Crystals of space group Fd-3m: band gap and mean nearest-neighbour distance

The table below lists the band gap and mean nearest-neighbour distance of 6 crystals of space group Fd-3m. All values were calculated with revPBE in SIESTA.

| crystal | band gap (eV) | mean nearest-neighbour distance (Å) |
|---|---|---|
| NaRhO2 | 1.252 | 2.185 |
| Hf3N4 | 0.967 | 2.129 |
| Si3N4 | 3.274 | 1.826 |
| Zr3N4 | 0.617 | 2.149 |
| TiO2 | 3.196 | 1.825 |
| LiAl | 0.000 | 2.771 |

The mean nearest-neighbour distance and the band gap tended to move in opposite directions: where the mean nearest-neighbour distance was larger, the band gap was usually smaller. This did not hold for NaRhO2 and Hf3N4. The mean nearest-neighbour distance of NaRhO2, 2.185 Å, exceeded that of Hf3N4, 2.129 Å, but the band gap of NaRhO2 was larger, at 1.252 eV against 0.967 eV. The largest mean nearest-neighbour distance in the table was found for LiAl (2.771 Å), the smallest for TiO2 (1.825 Å).